**Results for single layers: electron affinity, ionisation energy and band gap**

Here I collect 16 single layers together with their electron affinity, ionisation energy and band gap. All values come from my own MS2 calculations in GPAW 26.7.0. The crystal structures had been relaxed beforehand with a different method, PBE.

```
crystal    electron affinity (eV)  ionisation energy (eV)  band gap (eV)
Ge4Se3S                       3.4                     4.7          1.322
Ge4SeS3                       3.3                     5.0          1.640
CrGeTe3                       4.7                     5.2          0.508
VReSe4                        4.3                     5.3          1.059
Sb2Se3                        4.9                     5.6          0.658
SnO                           2.5                     5.7          3.167
HfSe2                         5.0                     5.8          0.803
GeBiSbS4                      4.9                     6.0          1.124
Bi2Se3                        5.1                     6.1          1.008
SiGeSe2S2                     5.8                     6.2          0.350
HfBrN                         4.1                     6.4          2.288
ZrBrN                         4.5                     6.7          2.127
HfS2                          5.1                     6.7          1.563
LuBiI6                        3.6                     6.7          3.193
YBiI6                         3.6                     6.8          3.215
HfSnS4                        6.2                     6.9          0.710
```

- If I compare two crystals from the table, the one with the larger band gap more often than not has the smaller electron affinity.
- Compare HfS2 and CrGeTe3. The band gap is 1.563 eV for HfS2 and 0.508 eV for CrGeTe3, the electron affinity 5.1 eV and 4.7 eV. Here the crystal with the larger band gap has the larger electron affinity, contrary to the trend.
- The 4 crystals that contain hafnium have a mean electron affinity of 5.1 eV, the others one of 4.2 eV.